Table of maximum atomic spin moment and density of states near the Fermi level for films with (010) faces

Here I collect 7 films with (010) faces and give their maximum atomic spin moment and density of states near the Fermi level, each calculated with LDA using FLEUR MaX-R8.1. Before these calculations, I relaxed the crystal structures with PBE.

| crystal | crystal structure | film | max. spin moment of an atom (μB) | DOS within 0.2 eV of the Fermi level (states/eV per atom) |
|---|---|---|---|---|
| TiMoSi2(010) | – | 8 Å, Mo at the surface | 0.00 | 0.80 |
| FeCo(010) | – | 10 Å, Fe at the surface | 2.77 | 1.06 |
| Ti2Fe3Co5(010) | – | 10 Å, Ti at the surface | 2.56 | 1.14 |
| Mn2Fe3Co5(010) | – | 10 Å, Mn at the surface | 3.08 | 1.19 |
| Fe5Ni(010) | Cmmm | 18.1 Å | 2.65 | 1.32 |
| Fe3Co5W2(010) | – | 10 Å, W at the surface | 2.58 | 1.39 |
| Co2Rh(010) | Immm | 5.4 Å | 1.87 | 2.03 |

Knowing the density of states near the Fermi level of a crystal in this table tells me little about its maximum atomic spin moment.